Table of crystals of space group R3 with density, mean nearest-neighbour distance, band gap and effective electron mass

The table below lists the density, mean nearest-neighbour distance, band gap and effective electron mass of 10 crystals of space group R3, all calculated with HSE06 in VASP 6.6.1.

| crystal | density (g/cm³) | mean nearest-neighbour distance (Å) | band gap (eV) | electron mass (mₑ) |
|---|---|---|---|---|
| LiTa2AgO6 | 8.21 | 1.9908 | 3.870 | 0.907 |
| HfZn2SnO6 | 7.55 | 2.0327 | 4.264 | 0.322 |
| BaSrScBiO6 | 6.71 | 2.1970 | 3.759 | 0.580 |
| BaSrScSbO6 | 6.01 | 2.1447 | 5.580 | 0.577 |
| InCuSi2O6 | 5.65 | 1.8276 | 2.209 | 0.364 |
| BaSrScNbO6 | 5.64 | 2.1395 | 4.455 | 0.657 |
| GaIn6Sb7 | 5.61 | 2.7717 | 0.336 | 0.018 |
| GaIn6As7 | 5.52 | 2.5778 | 0.500 | 0.028 |
| AlIn6Sb7 | 5.45 | 2.7750 | 0.563 | 0.031 |
| GaIn6P7 | 4.67 | 2.4861 | 1.563 | 0.092 |

Of all the entries, GaIn6P7 has the lowest density (4.67 g/cm³), while LiTa2AgO6 has the highest (8.21 g/cm³). There is a general tendency for the density to be lower when the mean nearest-neighbour distance is larger, but it is a tendency, not a strict rule. For HfZn2SnO6 and InCuSi2O6, the mean nearest-neighbour distance is 2.0327 Å and 1.8276 Å, and the density is 7.55 g/cm³ and 5.65 g/cm³. Here the crystal with the larger mean nearest-neighbour distance has the higher density, against the tendency. BaSrScBiO6 and BaSrScNbO6 are also an exception. The mean nearest-neighbour distance of BaSrScBiO6 (2.1970 Å) is larger than that of BaSrScNbO6 (2.1395 Å), and still the density of BaSrScBiO6 (6.71 g/cm³) is higher than the 5.64 g/cm³ of BaSrScNbO6. Splitting the table helps here: 5 crystals contain indium, with a mean density of 5.38 g/cm³, while the others average 6.82 g/cm³.